# Films with (110) faces that contain cobalt: work function, net spin moment per atom and density of states near the Fermi level

The table lists the work function, net spin moment per atom and density of states near the Fermi level of 14 films with (110) faces that contain cobalt, as calculated with PBEsol in SIESTA. The structures used had been relaxed beforehand with PBE.

```
crystal          crystal structure                     film  work function (eV)  net moment per atom (μB)  DOS within 0.2 eV of the Fermi level (states/eV per atom)
Co2PdPt(110)                  Pmmm                    6.5 Å                5.06                       1.2                                                       1.20
MnFeCoNi(110)                 P4mm                    8.2 Å                4.48                       2.2                                                       0.70
CoNiCu(110)                   I4mm                    8.8 Å                4.59                       0.8                                                       1.07
Ta2CoMo(110)               Heusler                    8.9 Å                4.29                       0.1                                                       0.86
CoNi2Cu3(110)                 Pmmm                    8.2 Å                5.00                       0.5                                                       0.93
CoNiSi(110)           half-Heusler                    9.5 Å                4.51                       0.5                                                       1.58
CoCuAuPt(110)                 Pmm2                    8.9 Å                5.13                       0.6                                                       0.91
Al2CoNi(110)                     –  10 Å, Al at the surface                4.70                       0.0                                                       0.59
Fe2CoNiB2(110)                Fmm2                    3.6 Å                4.24                       1.0                                                       0.88
Fe2Co2NiPt(110)             P4/mmm                    6.1 Å                4.89                       1.8                                                       0.95
AlFeCo2(110)                P4/mmm                    8.1 Å                4.65                       1.2                                                       0.66
Fe3Co2Ni(110)               P4/mmm                    4.1 Å                4.66                       2.1                                                       0.71
Fe2CoCu(110)                  Pmmm                    6.2 Å                4.81                       1.8                                                       1.22
CoNi3B2(110)                  Fmm2                    7.3 Å                4.63                       0.2                                                       0.94
```

- The largest net spin moment per atom in the table is found for MnFeCoNi(110) (2.2 μB), the smallest for Al2CoNi(110) (0.0 μB).
- No clear relation between the net spin moment per atom and the work function is apparent in this table.
- The mean net spin moment per atom is 1.7 μB among the 6 crystals that contain iron and 0.5 μB among the others.